The mean nearest-neighbour distance, minimum direct gap and shear modulus of crystals that contain bromine

The mean nearest-neighbour distance, minimum direct gap and shear modulus of 11 crystals that contain bromine were calculated with PBE+D3(BJ) by means of the unnamed code. The values are reported in the table below.

| crystal | mean nearest-neighbour distance (Å) | minimum direct gap (eV) | shear modulus (GPa) |
|---|---|---|---|
| Ti2BrN2Cl (Pmm2) | 2.174 | 0.593 | 34.5 |
| Au2BrF (I4_1md) | 2.191 | 0.781 | 5.3 |
| Nb2SeS3Br4 (Cm) | 2.428 | 1.117 | 15.7 |
| TaPBr8 (P2/m) | 2.489 | 0.414 | 9.6 |
| TaAsBr8 (P2/m) | 2.518 | 0.553 | 9.4 |
| Sc2Br3Cl3 (R3) | 2.551 | 3.265 | 8.5 |
| TaBiBr8 (P2/m) | 2.585 | 0.637 | 7.7 |
| Ga2SbBr (Cm) | 2.613 | 0.642 | 10.7 |
| Sc2I3Br3 (R3) | 2.738 | 2.340 | 9.1 |
| SrHgPBr (Pmm2) | 2.763 | 0.927 | 13.0 |
| In2SbBr (Cm) | 2.847 | 0.417 | 8.2 |

The shear modulus ranges from 5.3 GPa for Au2BrF to 34.5 GPa for Ti2BrN2Cl. No clear relation between the shear modulus and the mean nearest-neighbour distance can be discerned in this table.